This table gives calculated maximum atomic spin moment and band gap on the k-point mesh for 8 crystals of four elements. The calculations used r2SCAN and were run in VASP 6.6.1. For the relaxation of the structures, which was done first, PBE+U was used. Gaps under 0.1 eV are given as zero. As a quantity determined by the formula, the mean atomic mass is not among the calculated results.

| crystal | mean atomic mass (u) | max. spin moment of an atom (μB) | gap on the k-point mesh (eV) |
|---|---|---|---|
| Sr2Mg2MnF10 (C2/m) | 31.3 | 4.6 | 4.0 |
| ScV4Cu3O12 (C2/m) | 31.6 | 1.1 | 0.0 |
| MnGaFeO4 (Imma) | 34.9 | 4.4 | 0.7 |
| Li2La2V3O10 (I4/mmm) | 35.6 | 1.0 | 0.0 |
| CoAg2Si2O6 (Fdd2) | 38.8 | 2.6 | 1.1 |
| Ba2MnFeF8 (P2_1/m) | 44.8 | 4.6 | 1.2 |
| MgMnW2O8 (C2/m) | 47.9 | 4.5 | 2.5 |
| Ba3TaCrO7 (I4mm) | 63.1 | 2.8 | 0.2 |

- A larger maximum atomic spin moment tends to go with a larger band gap on the k-point mesh, although the relation is not strict.
- Compared with CoAg2Si2O6, MnGaFeO4 has a larger maximum atomic spin moment (4.4 μB versus 2.6 μB) but a smaller band gap on the k-point mesh (0.7 eV versus 1.1 eV), contrary to the general pattern.
- Separating the 4 crystals that contain manganese from the rest gives mean band gap on the k-point mesh values of 2.1 eV and 0.3 eV respectively.